## Calculated band gaps of crystals that contain zinc

Below are 9 crystals that contain zinc. Their band gaps were computed at the rSCAN level with VASP. All crystal structures had been optimized with r2SCAN before the calculations. The calculations do not produce the mean atomic mass. That value is fixed by the composition of each crystal.

```
crystal	structure	band gap (eV)	mean atomic mass (u)
Rb2ZnNiCl6	P-3m1	2.394	50.77
CdZnS2	Pmn2_1	1.958	60.48
Mg2ZnCdSe4	P3m1	1.832	67.79
Zn3Te2S	P3m1	0.818	80.57
Mg3Zn5Te8	Pm	2.023	88.79
ZnCd3TeSe2S	Cm	1.013	90.03
Zn7Hg2Te6S3	Cm	0.346	95.59
ZnHgSb	P4/nmm	0.000	129.24
ZnPb5Te6	C2/m	0.273	155.58
```

Look at the column for the band gap. Its largest entry, 2.394 eV, is that of Rb2ZnNiCl6. Its smallest entry, 0.000 eV, is that of ZnHgSb. The band gap and the mean atomic mass are roughly opposed here. A larger band gap generally comes with a lower mean atomic mass. An example against the trend is Mg3Zn5Te8 compared with Mg2ZnCdSe4. With 2.023 eV against 1.832 eV, Mg3Zn5Te8 has the larger band gap. Its mean atomic mass, however, is higher: 88.79 u against 67.79 u.